For 8 crystals with the Heusler structure that contain tin, the Fermi velocity, lattice parameter a and density of states near the Fermi level were calculated with SCAN using VASP 6.6.1. The results are given below.

```
crystal  mean Fermi velocity (×10⁵ m/s)  a (Å)  DOS within 0.2 eV of the Fermi level (states/eV per atom)
LiNi2Sn                             5.3  5.911                                                      0.607
Ni2RuSn                             1.7  5.962                                                      1.013
MgNi2Sn                             6.6  6.074                                                      0.487
Ni2AgSn                             6.6  6.091                                                      0.528
ScNi2Sn                             4.0  6.184                                                      0.587
ZrNi2Sn                             4.0  6.236                                                      0.534
LiAg2Sn                            12.3  6.586                                                      0.225
Ag2AuSn                            11.9  6.699                                                      0.269
```

Of the crystals listed, Ag2AuSn has the largest lattice parameter a (6.699 Å) and LiNi2Sn the smallest lattice parameter a (5.911 Å). The density of states near the Fermi level is mostly lower where the lattice parameter a is larger, though not in every case. The tendency does not hold for ScNi2Sn and MgNi2Sn. Although ScNi2Sn has the larger lattice parameter a, 6.184 Å compared with 6.074 Å, its density of states near the Fermi level of 0.587 states/eV per atom is higher than the 0.487 states/eV per atom of MgNi2Sn. The 3 crystals that contain silver have a mean lattice parameter a of 6.459 Å, the others one of 6.073 Å.